The table lists the density of states near the Fermi level and defect formation energy of 7 point defects in crystals that contain caesium, calculated with PBEsol in the unnamed code.

\begin{tabular}{lrrrr}
\hline
crystal & crystal structure & defect & DOS within 0.4 eV of the Fermi level (states/eV per atom) & defect formation energy (eV) \\
\hline
Cs2HgGeCl6 & Amm2 & Hg interstitial, cell of 31 atoms & 0.064 & 1.35 \\
CsSrGa4H4 & P2/m & H vacancy (site 2 of 2), cell of 39 atoms & 0.175 & 0.68 \\
CsAgF3 & I4/mcm & Ag vacancy, cell of 29 atoms & 0.243 & 1.38 \\
CsCd4As3 & R-3m & Cd vacancy (4-fold site), cell of 31 atoms & 0.319 & 1.06 \\
CsOs2O6 & Fd-3m & Cs vacancy, cell of 35 atoms & 0.606 & 3.60 \\
CsMn2P2 & I4/mmm & P vacancy, cell of 24 atoms & 0.669 & 3.61 \\
CsO2 & I4/mmm & O interstitial, −2\% biaxial strain in the (001) plane, cell of 25 atoms & 1.165 & 1.48 \\
\hline
\end{tabular}

The defect formation energy ranges from 0.68 eV for the H vacancy in CsSrGa4H4 to 3.61 eV for the P vacancy in CsMn2P2. In general, the defect formation energy rises with the density of states near the Fermi level, although not in every case. The H vacancy in CsSrGa4H4 departs from this tendency: its density of states near the Fermi level is higher than that of the Hg interstitial in Cs2HgGeCl6 (0.175 states/eV per atom against 0.064 states/eV per atom), yet its defect formation energy is lower (0.68 eV against 1.35 eV).

Defect energies here are for neutral defects, with the pure elements as the reference for added or removed atoms.